Drude plasma energy, basal-plane product of resistivity and mean free path and density of crystals of space group P4/mmm that contain platinum

The table below collects the Drude plasma energy, basal-plane product of resistivity and mean free path and density for 13 crystals of space group P4/mmm that contain platinum, computed with r2SCAN in the unnamed code. Mean atomic mass is different: there is no calculation behind it, just the chemical formula.

| crystal | Drude plasma energy (eV) | mean atomic mass (u) | basal-plane product of resistivity and mean free path (×10⁻¹⁶ Ω m²) | density (g/cm³) |
|---|---|---|---|---|
| NiCu2Pt | 6.12 | 95 | 6.171 | 12.921 |
| Al2PtMo | 4.38 | 86 | 11.193 | 9.815 |
| NbCu2Pt | 5.77 | 104 | 5.819 | 11.958 |
| MgTiPt2 | 4.87 | 116 | 16.109 | 12.414 |
| MgTaPt2 | 5.82 | 149 | 12.447 | 15.621 |
| Al2NiPt | 7.10 | 77 | 8.204 | 9.773 |
| Pt3Ru | 7.07 | 172 | 4.729 | 19.210 |
| PdPt | 7.69 | 151 | 4.257 | 16.638 |
| CuPt | 6.90 | 129 | 6.233 | 15.938 |
| Al3PtRu2 | 5.60 | 80 | 9.418 | 9.771 |
| Al2PtW | 6.60 | 108 | 10.080 | 12.343 |
| NbPtRu2 | 6.09 | 123 | 7.725 | 13.779 |
| AgPt5 | 6.08 | 181 | 5.172 | 19.246 |

Broadly, crystals with a higher mean atomic mass also have a higher density, though not every pair follows this. One exception is Al2PtW against NiCu2Pt: Al2PtW has the higher mean atomic mass (108 u against 95 u), yet its density is lower, 12.343 g/cm³ against 12.921 g/cm³. The heavier atoms of Al2PtW would push its density up, but they take up more room, 14.6 Å³ per atom against 12.2 Å³ for NiCu2Pt. Density is mean atomic mass over volume per atom, so Al2PtW ends up less dense. If we look down the density column, AgPt5 has the highest density, 19.246 g/cm³, while Al3PtRu2 has the lowest density, 9.771 g/cm³.